The electron affinity, ionisation energy, surface energy and minimum direct gap of films with (110) faces from calculation

Each row of the table is one of 9 films with (110) faces. The columns give the electron affinity, ionisation energy, surface energy and minimum direct gap. All entries were obtained with PBEsol in the unnamed code.

```
crystal	crystal structure	film	electron affinity (eV)	ionisation energy (eV)	surface energy (J/m²)	minimum direct gap (eV)
Mg2C(110)	antifluorite	7.7 Å	3.7	3.9	1.424	0.28
Pb4TeSe2S(110)	P4mm	15.4 Å	4.0	4.4	0.216	0.44
BaTiS4(110)	C2/c	12.7 Å	3.5	4.8	0.273	1.31
CdS(110)	zinc blende	18.5 Å	4.7	6.0	0.433	1.32
GeO2(110)	rutile	15.6 Å	6.4	7.8	1.061	1.45
SnPbO3(110)	Cmcm	12.4 Å	3.9	5.6	0.868	1.70
AgCl(110)	rock salt	3.9 Å	4.3	6.1	0.310	1.73
LaSO(110)	Cmce	10.7 Å	1.8	3.5	0.965	1.85
Mg3Zn2O5(110)	I4/mmm	4.2 Å	2.9	5.1	0.891	2.54
```

Crystals with a higher ionisation energy mostly have a larger electron affinity as well. An exception appears with Mg3Zn2O5(110) and Mg2C(110). With 5.1 eV, Mg3Zn2O5(110) has the higher ionisation energy, while Mg2C(110) has 3.9 eV. The electron affinity of Mg3Zn2O5(110), 2.9 eV, is smaller than the 3.7 eV of Mg2C(110).